The table lists the distance to the site's neighbours and change in volume per atom of 16 point defects in crystals that contain phosphorus, all calculated with PBEsol in the unnamed plane-wave code.

| crystal | crystal structure | defect | mean distance to neighbours (Å) | change in volume (%) |
|---|---|---|---|---|
| Ga5AsP4 | Cm | Mg-doped, cell of 30 atoms | 2.48 | 1.138 |
| In6SbP5 | Cm | Sn-doped, cell of 36 atoms | 2.73 | 1.585 |
| GaIn4P5 | R3m | Zn-doped, cell of 30 atoms | 2.36 | −1.965 |
| AlGaInP3 | C2 | Sn-doped, cell of 36 atoms | 2.54 | 1.682 |
| AlInAsP | Pmm2 | Si-doped, cell of 32 atoms | 2.49 | 0.641 |
| Ga2AsP | P-4m2 | 25% Hg | 2.56 | 4.468 |
| Na4HgP2 | R-3m | Si-doped, cell of 28 atoms | 2.41 | 1.204 |
| In2SbP | R3m | Sn-doped, cell of 28 atoms | 2.74 | −0.213 |
| Al5GaAs2P4 | P3m1 | 5% Zn | 2.40 | −0.212 |
| Al4Ga2Sb3As2P | Pm | Sn-doped, cell of 24 atoms | 2.71 | 2.399 |
| SnP | rock salt | Bi-doped, cell of 32 atoms | 2.82 | 0.987 |
| In5Sb2P3 | R3m | 25% Si | 2.60 | −2.784 |
| BeSnAsP | Cc | Al-doped, cell of 32 atoms | 2.40 | 1.924 |
| AlGa2In3As3P3 | Cm | Ge-doped, cell of 48 atoms | 2.50 | 0.631 |
| Al2AsP | Cm | 8.33% Sn | 2.60 | 1.078 |
| MgGeP2 | I-42d | Bi-doped, cell of 40 atoms | 2.75 | 1.156 |

The largest distance to the site's neighbours in the table, 2.82 Å, was found for Bi-doped SnP. The smallest, 2.36 Å, was found for Zn-doped GaIn4P5. The distance to the site's neighbours and the change in volume per atom appeared unrelated across the table.